Calculations with PBEsol in GPAW 26.7.0 were carried out for 7 crystals of space group Cc. The resulting density, mean nearest-neighbour distance and band gap are summarized in the table. Compared with measurements, band gaps from PBEsol are usually too small.

```
crystal	density (g/cm³)	mean nearest-neighbour distance (Å)	band gap (eV)
SiO2	2.17	1.6258	5.636
Ga2SeS2	4.18	2.3370	1.076
Cu2GeS3	4.53	2.2468	0.156
SiSn	4.61	2.4701	0.000
ZrSnSe2S2	4.89	2.5647	0.000
Li2HgSiTeSe3	4.94	2.4167	0.960
ZrSnTeSeS2	5.19	2.6081	0.000
```

In most cases, the mean nearest-neighbour distance is larger where the density is higher. An exception to this tendency is provided by Cu2GeS3 and Ga2SeS2: Cu2GeS3 has the higher density of the two (4.53 g/cm³ against 4.18 g/cm³), yet its mean nearest-neighbour distance (2.2468 Å) is smaller than that of Ga2SeS2 (2.3370 Å). Values of the mean nearest-neighbour distance range from 1.6258 Å for SiO2 to 2.6081 Å for ZrSnTeSeS2.